What follows is a set of 6 crystals of space group P6_3/mmc that contain platinum, with the density of states near the Fermi level and lattice parameter c of each worked out by calculation with PBEsol in GPAW.

\begin{tabular}{lrr}
\hline
crystal & DOS within 0.2 eV of the Fermi level (states/eV per atom) & c (Å) \\
\hline
CoCuPt & 1.241 & 4.9746 \\
Zr3Pt & 1.080 & 5.0348 \\
Hf3Pt & 1.047 & 5.0556 \\
VPtSi & 0.953 & 5.3054 \\
NiPtGe & 0.626 & 5.4896 \\
Pt2Si & 0.421 & 6.0839 \\
\hline
\end{tabular}

The order by density of states near the Fermi level is a perfect mirror image of the order by lattice parameter c. For density of states near the Fermi level, CoCuPt sits at the upper end of the table with 1.241 states/eV per atom and Pt2Si at the lower end with 0.421 states/eV per atom.